## A comparison of formation energies among crystals that contain sulfur

The entries of the following table give the formation energies of 7 crystals that contain sulfur, as computed with RPA@r2SCAN in VASP 6.6.1. The crystal structures used here had been relaxed beforehand with r2SCAN+rVV10. The mean atomic mass listed in the table is obtained from the formula, not from the calculations.

| crystal | structure | formation energy (eV/atom) | mean atomic mass (u) |
|---|---|---|---|
| HfSnS4 | P2/m | -1.17 | 70.9 |
| ZnS | Cmcm | -0.73 | 48.7 |
| HfMoTe2S2 | P-6m2 | -0.68 | 99.0 |
| CdS | Cmcm | -0.65 | 72.2 |
| BS | R-3m | -0.61 | 21.4 |
| BS | wurtzite | 0.41 | 21.4 |
| BS | NiAs type | 0.83 | 21.4 |

The formation energy ranges from -1.17 eV/atom for HfSnS4 to 0.83 eV/atom for BS (NiAs type). On the whole, the mean atomic mass runs against the formation energy, with crystals of higher formation energy mostly showing a lower mean atomic mass. Comparing HfMoTe2S2 with HfSnS4 shows a departure from the tendency: HfMoTe2S2 has the higher formation energy (-0.68 eV/atom versus -1.17 eV/atom) but the higher mean atomic mass (99.0 u versus 70.9 u). The 3 crystals that contain boron have a mean formation energy of 0.21 eV/atom, while the mean for the remaining crystals is -0.81 eV/atom.